**Calculated minimum direct gap and volume per atom of crystals that contain tin**

The table lists the minimum direct gap and volume per atom of 11 crystals that contain tin, which I calculated with PBEsol in SIESTA. Only the mean atomic mass is not a calculated quantity here, since it follows from the formula.

```json
[
  {"crystal": "Si2Sn", "structure": "I-4m2", "mean atomic mass (u)": 58.3, "minimum direct gap (eV)": 0.28, "volume per atom (Å³)": 24.83},
  {"crystal": "SnO2", "structure": "P4_2/mnm", "mean atomic mass (u)": 50.2, "minimum direct gap (eV)": 0.30, "volume per atom (Å³)": 12.57},
  {"crystal": "ZnCdSnO4", "structure": "Pmma", "mean atomic mass (u)": 51.5, "minimum direct gap (eV)": 0.49, "volume per atom (Å³)": 13.00},
  {"crystal": "TiSnO3", "structure": "cubic perovskite", "mean atomic mass (u)": 42.9, "minimum direct gap (eV)": 1.05, "volume per atom (Å³)": 11.93},
  {"crystal": "MgCdSnS3", "structure": "P3m1", "mean atomic mass (u)": 58.6, "minimum direct gap (eV)": 1.17, "volume per atom (Å³)": 20.66},
  {"crystal": "Mg2CdSnO4", "structure": "Imm2", "mean atomic mass (u)": 43.0, "minimum direct gap (eV)": 1.73, "volume per atom (Å³)": 15.53},
  {"crystal": "ZrSi2SnO8", "structure": "Immm", "mean atomic mass (u)": 32.8, "minimum direct gap (eV)": 2.05, "volume per atom (Å³)": 10.25},
  {"crystal": "ZrSn2Pb3O9", "structure": "Cmmm", "mean atomic mass (u)": 72.9, "minimum direct gap (eV)": 2.52, "volume per atom (Å³)": 14.03},
  {"crystal": "Ba2TiSnO6", "structure": "P4mm", "mean atomic mass (u)": 53.7, "minimum direct gap (eV)": 2.75, "volume per atom (Å³)": 13.58},
  {"crystal": "Al2SnO5", "structure": "Cmcm", "mean atomic mass (u)": 31.6, "minimum direct gap (eV)": 3.02, "volume per atom (Å³)": 11.26},
  {"crystal": "Zr3SnO8", "structure": "I-42m", "mean atomic mass (u)": 43.4, "minimum direct gap (eV)": 3.48, "volume per atom (Å³)": 11.34}
]
```

The mean atomic mass and the volume per atom tend to go together: a higher mean atomic mass mostly comes with a larger volume per atom. ZnCdSnO4 and Mg2CdSnO4 go against this. ZnCdSnO4 has the higher mean atomic mass of the two (51.5 u against 43.0 u), but its volume per atom of 13.00 Å³ is smaller than the 15.53 Å³ of Mg2CdSnO4. Si2Sn has the largest volume per atom in the table (24.83 Å³), and ZrSi2SnO8 has the smallest volume per atom (10.25 Å³).